Table of calculated elastic constant C11 and lattice parameter a for crystals with the bcc structure

For 8 crystals with the bcc structure, the elastic constant C11 and lattice parameter a were calculated with WC using GPAW 26.7.0. The results are collected in the following table.

```json
[
  {"crystal": "W", "C11 (GPa)": 541.54, "a (Å)": 3.1599},
  {"crystal": "Mo", "C11 (GPa)": 486.32, "a (Å)": 3.1339},
  {"crystal": "Ta", "C11 (GPa)": 285.64, "a (Å)": 3.2897},
  {"crystal": "Nb", "C11 (GPa)": 261.05, "a (Å)": 3.2725},
  {"crystal": "Au", "C11 (GPa)": 160.19, "a (Å)": 3.2702},
  {"crystal": "Li", "C11 (GPa)": 14.43, "a (Å)": 3.4593},
  {"crystal": "Ba", "C11 (GPa)": 13.02, "a (Å)": 4.8812},
  {"crystal": "Na", "C11 (GPa)": 8.47, "a (Å)": 4.1945}
]
```

In general, the lattice parameter a is smaller where the elastic constant C11 is higher, with some exceptions. Not every pair follows the trend, however. Ta has a higher elastic constant C11 than Au, with 285.64 GPa compared with 160.19 GPa, but its lattice parameter a of 3.2897 Å is larger than the 3.2702 Å of Au.